**Calculated band gaps: crystals of four elements**

The table lists band gaps for 15 crystals of four elements, calculated with PBE in GPAW. The mean atomic mass is not a calculated result. It follows from the formula.

```
crystal             mean atomic mass (u)  band gap (eV)
MgAs2H4O8 (P-1)                       20           3.53
TiSiN2O (Cc)                          24           2.45
Mg4SiSnO8 (F-43m)                     27           3.00
Ca2ZrTiO6 (Fm-3m)                     32           2.47
Sc2SiSnO7 (Cm)                        32           3.83
Y2AsPO8 (I-4m2)                       34           4.09
Na2LiCu3Cl6 (P31m)                    38           1.13
CaCdPCl (P-6m2)                       55           0.33
Ti2VWSi4 (Pmm2)                       55           0.00
ZrSiSnC (P3m1)                        63           0.00
HfNbIr2O8 (C2/m)                      65           0.00
Ba3Al3Si2Ge (R32)                     69           0.00
Hf2TiC2N (P-3m1)                      74           0.00
KNaAu2S2 (Amm2)                       87           2.04
Zn2Hg2TeS3 (P3m1)                     94           0.00
```

Band gap and mean atomic mass tend to move in opposite directions: where band gap is larger, mean atomic mass is mostly lower. One exception: KNaAu2S2, with band gap 2.04 eV, has a mean atomic mass of 87 u, while Ti2VWSi4, with band gap 0.00 eV, has 55 u. So KNaAu2S2 has the larger band gap but its mean atomic mass is higher. Mean band gap: 2.77 eV for the 7 crystals that contain oxygen, 0.44 eV for the rest.